# Table: bulk modulus and transverse speed of sound of crystals that contain lead

For 10 crystals that contain lead, we calculated the bulk modulus and transverse speed of sound with PBEsol, using VASP. The results are collected in the following table.

```
crystal            structure  bulk modulus (GPa)  transverse speed of sound (km/s)
ScPb2SbO6             P4/mmm               158.0                              3.18
HfTiPb2O6             P4/mmm               185.0                              3.17
CaZr2PbO6               Amm2               121.8                              3.07
TiSnPb2O6               P4mm               122.2                              2.53
ZnWPb2O6               Fm-3m               155.9                              2.25
Cd3PbSe2S2            I4/mmm                69.9                              2.12
BaAlPb                 P-6m2                35.2                              1.95
CsPbF3      cubic perovskite                45.4                              1.73
BaPbO2                  R-3m                44.4                              1.54
HgPbSe2               P4/mmm                58.7                              1.54
```

In most cases, the crystal with the higher transverse speed of sound also has the higher bulk modulus. This does not hold for BaAlPb and HgPbSe2. The transverse speed of sound of BaAlPb is higher (1.95 km/s against 1.54 km/s), but its bulk modulus of 35.2 GPa is lower than the 58.7 GPa of HgPbSe2. HfTiPb2O6 has the highest bulk modulus of all entries (185.0 GPa), while BaAlPb has the lowest (35.2 GPa). Averaged over the 6 crystals that contain oxygen, the bulk modulus is 131.2 GPa. For the remaining crystals the mean is 52.3 GPa.